Crystals that contain boron and their minimum optical phonon frequency and estimated Vickers hardness

For 8 crystals that contain boron, the minimum optical phonon frequency and estimated Vickers hardness were calculated with MACE-MPA-0 using MACE and are given below.

\begin{tabular}{lrrr}
\hline
crystal & structure & min. optical phonon at Γ (cm⁻¹) & estimated Vickers hardness (GPa) \\
\hline
B3P2N & Imm2 & 254 & 15.05 \\
B2AsP & P-4m2 & 216 & 13.51 \\
AlB3P2N2 & P3m1 & 133 & 12.74 \\
AlB4AsP4 & Imm2 & 104 & 9.39 \\
InBAsP & Pmn2\_1 & 62 & 4.24 \\
In2BAsP2 & Imm2 & 69 & 4.03 \\
Al3BSb2As2 & Amm2 & 44 & 3.96 \\
GaIn2B2Sb5 & Imm2 & 38 & 3.04 \\
\hline
\end{tabular}

In most cases, the estimated Vickers hardness is higher where the minimum optical phonon frequency is higher. An exception is formed by In2BAsP2 and InBAsP: In2BAsP2 has the higher minimum optical phonon frequency (69 cm⁻¹ against 62 cm⁻¹), yet its estimated Vickers hardness is lower (4.03 GPa against 4.24 GPa).

A mean minimum optical phonon frequency of 56 cm⁻¹ is found for the 3 crystals that contain indium. The others average 150 cm⁻¹. Among the crystals listed, B3P2N has the highest minimum optical phonon frequency, at 254 cm⁻¹, and GaIn2B2Sb5 the lowest, at 38 cm⁻¹.